Crystals of space group P6_3mc: volume per atom and Debye temperature

For 8 crystals of space group P6_3mc we have calculated the volume per atom and Debye temperature with PBEsol, using VASP, and the results are collected in the following table.

```
crystal,volume per atom (Å³),elastic Debye temperature (K)
HfSiC2,12.98,393.93
AlInCO,12.30,565.23
HgZnTe2,31.18,166.15
KSnSb,35.88,176.81
BeAgSb,19.16,228.48
MgZnCdTe3,31.83,179.40
Hg2SeS,27.25,152.86
ZnSe,22.41,273.83
```

Of all the crystals in the table, AlInCO has the highest Debye temperature, 565.23 K, and Hg2SeS the lowest, 152.86 K. On the whole, the volume per atom is smaller where the Debye temperature is higher. This is a tendency, not a strict law. Exceptions exist, and KSnSb and Hg2SeS provide one. Although KSnSb has the higher Debye temperature of the two, 176.81 K against 152.86 K, its volume per atom of 35.88 Å³ is larger than that of Hg2SeS, 27.25 Å³.